Mean nearest-neighbour distance and surface energy in a set of films with (001) faces that contain nitrogen

We calculated the mean nearest-neighbour distance and surface energy of 16 films with (001) faces that contain nitrogen with PET-MAD-S 1.6 in UPET 0.3.1, and the table collects the results.

```
crystal,crystal structure,film,mean nearest-neighbour distance (Å),surface energy (J/m²)
YN(001),rock salt,7.4 Å,2.37,1.2
LuN(001),rock salt,14.3 Å,2.31,1.5
Zr3CN2(001),I4/mmm,20.8 Å,2.28,1.3
Hf3C2N(001),I4/mmm,13.7 Å,2.23,1.9
HfN(001),rock salt,4.5 Å,2.23,1.5
YSc4N5(001),I4/m,6.9 Å,2.21,1.3
TaNb4N5(001),I4/m,8.7 Å,2.16,1.2
Ti2NbN3(001),I4/mmm,6.4 Å,2.10,1.4
HfTi2N3(001),Immm,9.3 Å,2.09,3.0
HfNF(001),P-1,15.9 Å,2.08,1.3
HfTi4N5(001),Immm,15.3 Å,2.08,3.0
Zr2Ti3N5(001),C2/m,9.8 Å,2.06,2.0
HfTi2V2N5(001),Immm,15.0 Å,2.05,3.0
CsReN2F2(001),C2/c,9.2 Å,1.99,0.1
Ti2N(001),rutile,4.5 Å,1.95,3.0
BaSiN2(001),Cmce,3.8 Å,1.88,1.3
```

Knowing the mean nearest-neighbour distance of a crystal in this table says little about its surface energy. HfTi2N3(001) and HfNF(001) have nearly the same mean nearest-neighbour distance, 2.09 Å and 2.08 Å, but clearly different surface energies, 3.0 J/m² and 1.3 J/m².